### Crystals that contain phosphorus, calculated minimum direct gaps

For 19 crystals that contain phosphorus, the minimum direct gaps were calculated with optB88-vdW using SIESTA 5.4.2. The results are given below. Prior to these calculations, the structures were relaxed with PBEsol. The mean atomic mass in the table is taken from the chemical formula, not from the calculations.

| crystal | mean atomic mass (u) | minimum direct gap (eV) |
|---|---|---|
| ZnP2O6 (Cc) | 25 | 5.02 |
| K2PNO6 (Pm) | 22 | 3.08 |
| Al4As3P (R3m) | 45 | 2.24 |
| Al2GaIn2P5 (Cm) | 51 | 1.82 |
| Al3GaIn2P6 (P-4m2) | 47 | 1.67 |
| GaP (wurtzite) | 50 | 1.40 |
| Ga2InP3 (Imm2) | 58 | 1.37 |
| AlGa2In2P5 (Imm2) | 55 | 1.35 |
| Al6InAs2P5 (Imm2) | 42 | 1.29 |
| Sr6GaP5 (P6_3/mcm) | 63 | 1.22 |
| Ga3AsP2 (P3m1) | 58 | 1.21 |
| GaBP2 (P3m1) | 36 | 1.13 |
| Al3Ga3As4P2 (P3m1) | 54 | 1.10 |
| MgZnPI (P3m1) | 62 | 0.94 |
| AlGa4As4P (R3m) | 64 | 0.87 |
| GaIn4P5 (Imm2) | 68 | 0.81 |
| Ga3As2P (P3m1) | 65 | 0.79 |
| Ga4As3P (R3m) | 67 | 0.65 |
| GaIn2P3 (P3m1) | 65 | 0.61 |

Across the table, the minimum direct gap generally falls as the mean atomic mass rises. Al2GaIn2P5 and GaBP2 run against this tendency: Al2GaIn2P5 has the higher mean atomic mass (51 u against 36 u), yet its minimum direct gap is larger (1.82 eV against 1.13 eV). The minimum direct gap ranges from 0.61 eV for GaIn2P3 to 5.02 eV for ZnP2O6.